We calculate the mean nearest-neighbour distance and surface energy of 18 films that contain calcium with PET-OMat-S in UPET and collect the values in the table below.

```json
[
  {"crystal": "CaLi4MgSi2(11-20)", "crystal structure": "R3m", "film": "4.5 Å", "mean nearest-neighbour distance (Å)": 2.65, "surface energy (J/m²)": 0.60},
  {"crystal": "Ca2CdPd(010)", "crystal structure": "Amm2", "film": "6.2 Å", "mean nearest-neighbour distance (Å)": 2.90, "surface energy (J/m²)": 0.55},
  {"crystal": "CaMnFeP2(100)", "crystal structure": "I-4m2", "film": "3.8 Å", "mean nearest-neighbour distance (Å)": 2.36, "surface energy (J/m²)": 1.47},
  {"crystal": "CaMgGe(110)", "crystal structure": "half-Heusler", "film": "9.6 Å", "mean nearest-neighbour distance (Å)": 2.84, "surface energy (J/m²)": 0.66},
  {"crystal": "SrCaN(110)", "crystal structure": "P2/m", "film": "6.3 Å", "mean nearest-neighbour distance (Å)": 2.38, "surface energy (J/m²)": 0.38},
  {"crystal": "CaCl2(010)", "crystal structure": "Pnnm", "film": "9.7 Å", "mean nearest-neighbour distance (Å)": 2.71, "surface energy (J/m²)": 0.24},
  {"crystal": "Ba2CaOsO6(110)", "crystal structure": "Fm-3m", "film": "11.9 Å", "mean nearest-neighbour distance (Å)": 2.15, "surface energy (J/m²)": 0.88},
  {"crystal": "Ca2Ag7(001)", "crystal structure": "Cmcm", "film": "21.4 Å", "mean nearest-neighbour distance (Å)": 2.91, "surface energy (J/m²)": 0.69},
  {"crystal": "CaCo2P2(100)", "crystal structure": "I4/mmm", "film": "7.6 Å", "mean nearest-neighbour distance (Å)": 2.29, "surface energy (J/m²)": 1.13},
  {"crystal": "CaSi2(10-11)", "crystal structure": "R-3m", "film": "12.9 Å", "mean nearest-neighbour distance (Å)": 2.61, "surface energy (J/m²)": 0.91},
  {"crystal": "BaCaF4(11-20)", "crystal structure": "R-3m", "film": "4.1 Å", "mean nearest-neighbour distance (Å)": 2.33, "surface energy (J/m²)": 0.30},
  {"crystal": "CaN2(100)", "crystal structure": "I4/mmm", "film": "3.5 Å", "mean nearest-neighbour distance (Å)": 1.61, "surface energy (J/m²)": 0.56},
  {"crystal": "Ca2Au2Pb(100)", "crystal structure": "P4/mbm", "film": "7.9 Å", "mean nearest-neighbour distance (Å)": 3.02, "surface energy (J/m²)": 0.69},
  {"crystal": "SrCaTi2O6(100)", "crystal structure": "I-42m", "film": "8.1 Å", "mean nearest-neighbour distance (Å)": 2.00, "surface energy (J/m²)": 0.87},
  {"crystal": "Ca2InN(001)", "crystal structure": "Cmcm", "film": "7.5 Å", "mean nearest-neighbour distance (Å)": 2.52, "surface energy (J/m²)": 0.53},
  {"crystal": "BaCa2S3(11-20)", "crystal structure": "P-3m1", "film": "6.2 Å", "mean nearest-neighbour distance (Å)": 2.86, "surface energy (J/m²)": 0.78},
  {"crystal": "CaV2O6(010)", "crystal structure": "C2/m", "film": "7.3 Å", "mean nearest-neighbour distance (Å)": 1.78, "surface energy (J/m²)": 0.46},
  {"crystal": "CaAg(100)", "crystal structure": "Cmcm", "film": "4.1 Å", "mean nearest-neighbour distance (Å)": 2.95, "surface energy (J/m²)": 0.59}
]
```

The surface energy and the mean nearest-neighbour distance show no clear relation in this table. The surface energy peaks at 1.47 J/m² for CaMnFeP2(100) and bottoms out at 0.24 J/m² for CaCl2(010). Ca2CdPd(010) and CaN2(100) have nearly the same surface energy (0.55 J/m² and 0.56 J/m²) but clearly different mean nearest-neighbour distances (2.90 Å and 1.61 Å).